For 6 crystals of space group Pmn2_1 that contain phosphorus, the table gives the band gaps. The values come from calculations with PBE, carried out in Quantum ESPRESSO 7.5. A separate relaxation with PBEsol supplied the crystal structures. The formula alone fixes the mean atomic mass listed in the table.

| crystal | band gap (eV) | mean atomic mass (u) |
|---|---|---|
| Co2W2BP | 0.00 | 87.9 |
| MnFeCo2P2 | 0.00 | 48.4 |
| RuAsP | 0.37 | 69.0 |
| AlInP2 | 1.53 | 50.9 |
| GaAlP2 | 1.58 | 39.7 |
| Li3PO4 | 6.13 | 14.5 |

Where the band gap is larger, the mean atomic mass is usually lower. One exception is RuAsP. Its band gap of 0.37 eV exceeds the 0.00 eV of MnFeCo2P2, but its mean atomic mass (69.0 u) is higher than that of MnFeCo2P2 (48.4 u).